### Crystals of space group Cm and their calculated band gap and effective hole mass

For 7 crystals of space group Cm, the band gap and effective hole mass were calculated with WC, using GPAW. The results are given in the table below. The geometries used here come from a relaxation carried out beforehand with r2SCAN. The mean atomic masses are obtained from the formulas, not from the calculations. The band gaps from WC are, in general, underestimates of the measured values.

```
crystal       band gap (eV)  hole mass (mₑ)  mean atomic mass (u)
Ga4Te2Se3S              1.7           0.429                 80.31
Al6GaP7                 1.5           0.323                 32.03
Ga5AsP4                 1.4           0.208                 54.74
Al5AsP4                 1.4           0.363                 33.37
Al3SbAs2                1.0           0.212                 58.76
Al3Ga3Sb2As4            0.6           0.123                 69.44
Si13Ge                  0.5           0.211                 31.27
```

The effective hole mass ranges from 0.123 mₑ for Al3Ga3Sb2As4 to 0.429 mₑ for Ga4Te2Se3S. The table shows a tendency for the effective hole mass to be larger in crystals whose band gap is larger. One exception concerns Ga5AsP4 and Al3SbAs2. The band gap is larger for Ga5AsP4 (1.4 eV) than for Al3SbAs2 (1.0 eV), while the effective hole mass of Ga5AsP4, at 0.208 mₑ, is smaller than that of Al3SbAs2, at 0.212 mₑ.